The table covers 6 crystals that contain aluminium. For each one it lists the band gap and minimum optical phonon frequency, as calculated in VASP 6.6.1 with revPBE.

```
crystal	structure	band gap (eV)	min. optical phonon at Γ (cm⁻¹)
Al2SbAs	P-4m2	0.72	81.0
AlAg	WC type	0.00	118.7
GaAl3N4	Pm-3m	1.67	216.4
AlRh	WC type	0.00	221.6
AlN	wurtzite	3.98	236.7
AlB2	P6/mmm	0.00	282.1
```

For this set of crystals, minimum optical phonon frequency and band gap appear to be unrelated.